# Calculated values of formation energy, Debye temperature, elastic constant C11 and maximum zone-centre phonon frequency without LO shift for crystals of three elements

Calculations with PET-OMat-S in UPET 0.3.1 were made for 6 crystals of three elements, and the formation energy, Debye temperature, elastic constant C11 and maximum zone-centre phonon frequency without LO shift obtained from them are listed below.

```
crystal  structure  formation energy (eV/atom)  elastic Debye temperature (K)  C11 (GPa)  max. phonon at Γ, no LO shift (cm⁻¹)
ScVC2         R-3m                     −0.4820                            854        416                                 679.4
Sc2HfN3      P-3m1                     −1.9849                            678        436                                 545.7
HfTiC2      P4/mmm                     −0.8743                            613        445                                 631.9
MnFe2Co       R-3m                      0.0663                            482        256                                 269.8
NiSnAs2        R3m                     −0.0192                            188         91                                 252.3
Zr2NiPt     P4/mmm                     −0.6450                            157        152                                 214.8
```

The values of the Debye temperature spanned the range between Zr2NiPt, with 157 K, and ScVC2, with 854 K. Where the maximum zone-centre phonon frequency without LO shift was higher, the Debye temperature was mostly higher too. An exception was found in HfTiC2 and Sc2HfN3. Although the maximum zone-centre phonon frequency without LO shift was higher for HfTiC2 (631.9 cm⁻¹) than for Sc2HfN3 (545.7 cm⁻¹), the Debye temperature of HfTiC2 was lower: 613 K against 678 K.